Calculated with PBE in the unnamed code, the minimum optical phonon frequency and formation energy of 8 crystals that contain gallium are set out below.

```
crystal      structure  min. optical phonon at Γ (cm⁻¹)  formation energy (eV/atom)
LaGaBi2O6           R3                               93                     −1.8122
ScGa3O6             Cm                               85                     −2.1693
YScGaN3           Imm2                             −171                     −1.0751
GaInAs2            R3m                               49                     −0.2676
Al3GaIn2Sb6       P3m1                               25                     −0.1253
AlGaWO6        P-42_1m                               63                     −2.2438
GaInN2           P-4m2                              144                     −0.1074
Ga4SbAs2P         Amm2                               47                     −0.2774
```

- The formation energy ranges from −2.2438 eV/atom for AlGaWO6 to −0.1074 eV/atom for GaInN2.
- In this table the minimum optical phonon frequency and the formation energy show no clear relation.
- The mean formation energy is −2.0751 eV/atom for the 3 crystals that contain oxygen and −0.3706 eV/atom for the remainder.

In the table of phonon frequencies, negative values denote imaginary frequencies, which indicate that the structure is not stable in this form. Not all of the crystals considered here are necessarily obtainable in practice, as calculations of this kind cannot show that. Some are purely hypothetical.